**Table of volume per atom and formation energy: crystals of space group Cmmm**

The following table gives volume per atom and formation energy for 7 crystals of space group Cmmm. These are calculated values, obtained with CP2K 2026.2 at the PBE level.

```
crystal     volume per atom (Å³)  formation energy (eV/atom)
Nb2S5                      24.75                       −0.65
ReW2S6O3                   22.55                       −0.69
BiSbN2Cl2                  20.66                        0.31
TiTa3                      17.95                        0.04
Ti2GeO                     14.76                       −1.24
ZrHfCo4Si4                 13.40                       −0.74
NbW2MoO8                   11.45                       −2.05
```

Of the crystals listed, BiSbN2Cl2 has the highest formation energy (0.31 eV/atom) and NbW2MoO8 the lowest (−2.05 eV/atom). Crystals whose volume per atom is larger mostly show a higher formation energy as well.

Compare Nb2S5 with BiSbN2Cl2: volume per atom 24.75 Å³ against 20.66 Å³, formation energy −0.65 eV/atom against 0.31 eV/atom. Here the larger volume per atom comes with a lower formation energy, contrary to the tendency. Another exception concerns ReW2S6O3 and TiTa3. Although ReW2S6O3 has the larger volume per atom of the two, 22.55 Å³ as opposed to 17.95 Å³, its formation energy of −0.69 eV/atom is lower than the 0.04 eV/atom found for TiTa3. Averaged over the 3 crystals that contain oxygen, the formation energy is −1.33 eV/atom. For the others the mean is −0.26 eV/atom.